# Maximum atomic spin moments for a set of crystals that contain lanthanum

The maximum atomic spin moments of 10 crystals that contain lanthanum were obtained from PBE+U calculations run in VASP, and the results are tabulated here. The mean atomic mass was obtained from the formula of each crystal, not from the calculations.

```
crystal            mean atomic mass (u)  max. spin moment of an atom (μB)
Sr2LaNi3O7 (Pmm2)                    46                               1.7
LaNbVO6 (C2)                         42                               1.0
LaGdCu2Ge4 (Immm)                    89                               6.9
LaEuGa7Ni (P4mm)                     84                               6.7
Ba2LaMnO5 (P2_1)                     61                               3.8
LaCrO3 (Pnma)                        48                               2.9
LaNiO3 (R-3c)                        49                               1.4
LaGd2Ru8C6 (Fmmm)                    78                               6.9
Rb2LaV2O7 (P-1)                      44                               1.0
La4NiCuO8 (Cmmm)                     58                               1.5
```

Crystals with a higher mean atomic mass mostly had a larger maximum atomic spin moment as well. The tendency did not hold for LaNiO3 and Sr2LaNi3O7. LaNiO3 had a mean atomic mass of 49 u and a maximum atomic spin moment of 1.4 μB, while Sr2LaNi3O7 had 46 u and 1.7 μB, so the higher mean atomic mass came with the smaller maximum atomic spin moment.

In the comparison of La4NiCuO8 with LaCrO3, the tendency was broken as well. The mean atomic mass of La4NiCuO8 was higher than that of LaCrO3 (58 u against 48 u), but its maximum atomic spin moment was smaller (1.5 μB against 2.9 μB). Averaged over the 7 crystals that contain oxygen, the maximum atomic spin moment was 1.9 μB. For the rest it was 6.8 μB.